Computed electron affinity, minimum direct gap and ionisation energy for a set of films with (110) faces

Calculations with r2SCAN in VASP provide the electron affinity, minimum direct gap and ionisation energy of 15 films with (110) faces, which are set out in the table below. Structural relaxation had been performed earlier with PBEsol, and the resulting crystal structures were used as they were.

| crystal | crystal structure | film | electron affinity (eV) | minimum direct gap (eV) | ionisation energy (eV) |
|---|---|---|---|---|---|
| PtI2(110) | P2_1/c | 10.3 Å | 4.8 | 0.686 | 5.5 |
| AlAs(110) | zinc blende | 6.0 Å | 5.1 | 0.803 | 5.6 |
| BaAlAgH6(110) | F-43m | 10.8 Å | 3.6 | 1.145 | 4.6 |
| Pb5TeSe4(110) | C2/m | 8.2 Å | 3.6 | 1.227 | 4.8 |
| CdO(110) | zinc blende | 3.6 Å | 4.6 | 1.268 | 5.9 |
| PbS(110) | rock salt | 12.5 Å | 3.3 | 1.321 | 4.6 |
| SiGe(110) | zinc blende | 7.8 Å, H-capped | 3.3 | 1.485 | 4.7 |
| InP(110) | zinc blende | 10.4 Å | 4.1 | 1.539 | 5.4 |
| Pb2SeS(110) | P4/mmm | 6.0 Å | 2.7 | 1.785 | 4.5 |
| MgO(110) | rock salt | 4.5 Å | 2.8 | 1.842 | 4.6 |
| SnC(110) | zinc blende | 8.9 Å, H-capped | 2.6 | 2.098 | 4.7 |
| SnO2(110) | I4_1/amd | 7.1 Å | 5.0 | 2.126 | 7.1 |
| CsKS(110) | half-Heusler | 8.2 Å | 1.3 | 2.209 | 3.3 |
| C(110) | diamond | 6.3 Å, H-capped | 0.7 | 2.689 | 3.4 |
| YbH2(110) | Pnma | 4.4 Å | 1.2 | 3.458 | 4.6 |

The highest ionisation energy in the table is found for SnO2(110), namely 7.1 eV, and the lowest for CsKS(110), namely 3.3 eV. In most cases, a crystal whose ionisation energy is higher than that of another also has the larger electron affinity of the two, though some pairs depart from this pattern. An exception can be seen in SnC(110) compared with BaAlAgH6(110), since SnC(110) has a higher ionisation energy (4.7 eV as opposed to 4.6 eV) but a smaller electron affinity (2.6 eV as opposed to 3.6 eV). Another case runs against the trend. Although the ionisation energy of YbH2(110) is higher than that of Pb2SeS(110) (4.6 eV versus 4.5 eV), the electron affinity of YbH2(110) is smaller, at 1.2 eV compared with 2.7 eV. Taken as a group, the 3 crystals that contain oxygen show a mean ionisation energy of 5.9 eV, compared with 4.6 eV for the others.